**Crystals that contain scandium compared by effective electron mass and band gap**

Using VASP with r2SCAN, we computed the effective electron mass and band gap of 7 crystals that contain scandium. The table summarizes the results. Structural relaxation was done separately, with PBEsol. Mean atomic mass is set by the formula alone and is not a calculated quantity.

| crystal | structure | electron mass (mₑ) | band gap (eV) | mean atomic mass (u) |
|---|---|---|---|---|
| Sc3AlN4 | C2/m | 0.29 | 0.63 | 27.2 |
| YScInN3 | P3m1 | 0.49 | 1.58 | 48.5 |
| LaSc3O6 | P3m1 | 1.23 | 3.74 | 37.0 |
| YSc3Ga3N7 | R3m | 0.41 | 1.09 | 37.9 |
| YSc3In3N7 | R3m | 0.49 | 1.45 | 47.6 |
| Sc2BiBrO4 | P4/mmm | 0.85 | 2.55 | 55.3 |
| GdScO3 | Pnma | 2.18 | 4.44 | 50.0 |

In this set, the effective electron mass is largest for GdScO3 (2.18 mₑ) and smallest for Sc3AlN4 (0.29 mₑ). Broadly, a larger effective electron mass goes with a larger band gap in this set. Taken as a group, the 3 crystals that contain oxygen have a mean effective electron mass of 1.42 mₑ, while the others have one of 0.42 mₑ.